**Formation energy and transverse speed of sound for a set of crystals of space group C2/m that contain molybdenum**

For 12 crystals of space group C2/m that contain molybdenum, the formation energy and transverse speed of sound were calculated with PET-OMat-S, using UPET 0.3.1, and the results are collected in the following table.

```
crystal    formation energy (eV/atom)  transverse speed of sound (km/s)
TaW2Mo                        -0.0865                             2.488
Nb2W3Mo2                      -0.0511                             2.672
Nb2Mo3                        -0.0686                             2.769
FeNi2Mo2                       0.0106                             2.852
NbWMo2                        -0.0559                             2.859
VCo4Mo                        -0.0086                             3.156
Ta5MoC6                       -0.5167                             3.699
WMoSi2Ge2                     -0.1858                             3.861
Ta4WMo3N8                     -0.7396                             4.008
WMo3N4                        -0.4342                             4.463
WMo7N8                        -0.4489                             4.506
TiAl6Mo                       -0.3610                             4.643
```

At one end of the range lies TiAl6Mo, whose transverse speed of sound of 4.643 km/s is the highest in the table. At the other end lies TaW2Mo, with 2.488 km/s. A tendency can be seen in the table: where the transverse speed of sound is higher, the formation energy is usually lower. If VCo4Mo is compared with TaW2Mo, the tendency is seen to be reversed. The transverse speed of sound of VCo4Mo (3.156 km/s) is higher than that of TaW2Mo (2.488 km/s), whereas its formation energy (-0.0086 eV/atom) is higher than that of TaW2Mo (-0.0865 eV/atom). The table may be divided into the 3 crystals that contain nitrogen and the others. The mean transverse speed of sound is 4.326 km/s in the first group and 3.222 km/s in the second.